## Table: density of states near the Fermi level, outward shift of the neighbours, defect formation energy and maximum shift of a host atom for point defects in crystals that contain germanium

I calculated the density of states near the Fermi level, outward shift of the neighbours, defect formation energy and maximum shift of a host atom of 9 point defects in crystals that contain germanium with r2SCAN in VASP 6.6.1. The results are in the table.

<table>
<tr><th>crystal</th><th>crystal structure</th><th>defect</th><th>DOS within 0.4 eV of the Fermi level (states/eV per atom)</th><th>mean outward shift of neighbours (Å)</th><th>defect formation energy (eV)</th><th>max. shift of a host atom (Å)</th></tr>
<tr><td>SrAg2Ge2</td><td>I4/mmm</td><td>Ag-on-Sr antisite, cell of 25 atoms</td><td>0.3</td><td>−0.011</td><td>3.74</td><td>0.106</td></tr>
<tr><td>Ti4AlGeC2</td><td>P-6m2</td><td>Al-on-Ti antisite (site 1 of 2), cell of 32 atoms</td><td>0.4</td><td>0.022</td><td>1.84</td><td>0.022</td></tr>
<tr><td>SiGe2C</td><td>P-4m2</td><td>Ge vacancy, cell of 31 atoms</td><td>0.2</td><td>−0.092</td><td>1.79</td><td>0.546</td></tr>
<tr><td>Li2Ga2SiGe</td><td>P-4m2</td><td>Si vacancy, cell of 23 atoms</td><td>0.1</td><td>0.122</td><td>1.70</td><td>2.116</td></tr>
<tr><td>Zr4GeSb7</td><td>Pm</td><td>Sb vacancy (site 7 of 7), cell of 23 atoms</td><td>0.4</td><td>−0.084</td><td>1.09</td><td>0.281</td></tr>
<tr><td>MnAlGe</td><td>P4/nmm</td><td>Mn vacancy, cell of 23 atoms</td><td>0.3</td><td>−0.036</td><td>0.86</td><td>0.081</td></tr>
<tr><td>Ti2Ag2SiGe</td><td>Pmn2_1</td><td>Si-on-Ag antisite (next to 2 Ag, 3 Ge, 1 Si and 6 Ti), cell of 24 atoms</td><td>0.6</td><td>−0.053</td><td>0.25</td><td>0.166</td></tr>
<tr><td>Ti2SiGe</td><td>Pmmm</td><td>Ge-on-Si antisite, cell of 32 atoms</td><td>0.6</td><td>0.031</td><td>0.00</td><td>0.080</td></tr>
<tr><td>Si2GeSnC2</td><td>P3m1</td><td>C vacancy (next to 4 Si), cell of 23 atoms</td><td>0.2</td><td>−0.251</td><td>−0.27</td><td>1.334</td></tr>
</table>

In most cases, the crystal with the higher density of states near the Fermi level has the smaller maximum shift of a host atom. The Sb vacancy in Zr4GeSb7 and the Ag-on-Sr antisite in SrAg2Ge2 go against this. The density of states near the Fermi level of the Sb vacancy in Zr4GeSb7 is higher (0.4 states/eV per atom against 0.3 states/eV per atom), but its maximum shift of a host atom is larger (0.281 Å against 0.106 Å). The mean maximum shift of a host atom is 0.848 Å for the 5 crystals that contain silicon and 0.123 Å for the remainder. The Si vacancy in Li2Ga2SiGe has the largest maximum shift of a host atom in the table (2.116 Å). The smallest maximum shift of a host atom belongs to the Al-on-Ti antisite in Ti4AlGeC2 (0.022 Å).

All defects here are neutral. Their energies refer to atoms exchanged with the pure elements.